**Minimum direct gap, electron affinity and ionisation energy of films with (100) faces**

Here we turn to 10 films with (100) faces. Their minimum direct gap, electron affinity and ionisation energy, as calculated with PBE0@PBE in GPAW, are listed in the table that follows. The starting point for these calculations was a set of structures already relaxed with PBEsol.

```
crystal         crystal structure    film  minimum direct gap (eV)  electron affinity (eV)  ionisation energy (eV)
AlBN2(100)                 Pmn2_1  12.7 Å                     4.67                    1.55                    6.22
Al2GaP2N(100)                Imm2   3.6 Å                     2.88                    3.43                    6.31
Zn3SeS2(100)                 Imm2   7.7 Å                     4.20                    2.91                    7.10
LiGaS2(100)                Pna2_1   6.5 Å                     4.33                    2.79                    7.12
LiSbBr2F2(100)             Pmn2_1   7.8 Å                     4.86                    2.87                    7.73
AlNO4(100)                   P2_1  11.6 Å                     4.69                    3.85                    8.52
ZnCl2(100)                 Pna2_1  12.8 Å                     5.52                    3.08                    8.59
ZrO2(100)                  P2_1/c   5.1 Å                     5.99                    2.99                    8.90
NbPO5(100)                 P4/nmm  16.1 Å                     5.40                    4.13                    9.33
NaMgF3(100)                  Pnma  11.0 Å                     8.88                    1.46                   10.34
```

Of the crystals in the table, NbPO5(100) has the largest electron affinity, 4.13 eV, and NaMgF3(100) the smallest, 1.46 eV. In this table, the electron affinity and the ionisation energy show no clear relation to each other. If we separate out the 3 crystals that contain oxygen, their mean electron affinity comes to 3.66 eV, compared with 2.58 eV for the others.